A table of surface energy and mean nearest-neighbour distance for films that contain nitrogen

We report the surface energy and mean nearest-neighbour distance of 10 films that contain nitrogen, calculated at the SevenNet-l3i5 level with SevenNet.

<table>
<tr><th>crystal</th><th>crystal structure</th><th>film</th><th>surface energy (J/m²)</th><th>mean nearest-neighbour distance (Å)</th></tr>
<tr><td>HfMoCN(11-20)</td><td>P3m1</td><td>8.9 Å</td><td>1.968</td><td>2.103</td></tr>
<tr><td>TiNbN2(11-20)</td><td>P3m1</td><td>8.0 Å</td><td>1.187</td><td>1.961</td></tr>
<tr><td>AlInSbN(11-20)</td><td>P3m1</td><td>7.8 Å</td><td>0.202</td><td>2.115</td></tr>
<tr><td>Ti2N(101)</td><td>rutile</td><td>7.7 Å</td><td>1.745</td><td>2.039</td></tr>
<tr><td>InAlN2(11-20)</td><td>P3m1</td><td>5.0 Å</td><td>1.364</td><td>1.919</td></tr>
<tr><td>HfMoN2(11-20)</td><td>P-6m2</td><td>6.0 Å</td><td>1.686</td><td>2.082</td></tr>
<tr><td>GaN(110)</td><td>zinc blende</td><td>6.4 Å</td><td>1.639</td><td>1.900</td></tr>
<tr><td>Zr2HfCN2(010)</td><td>Imm2</td><td>9.1 Å</td><td>1.399</td><td>2.227</td></tr>
<tr><td>HfTi2CN2(10-10)</td><td>P-3m1</td><td>5.4 Å</td><td>2.587</td><td>1.980</td></tr>
<tr><td>AlN(110)</td><td>rock salt</td><td>8.6 Å</td><td>3.027</td><td>1.940</td></tr>
</table>

Mean nearest-neighbour distances range from 1.900 Å for GaN(110) to 2.227 Å for Zr2HfCN2(010). In this set, surface energy and mean nearest-neighbour distance appear unrelated.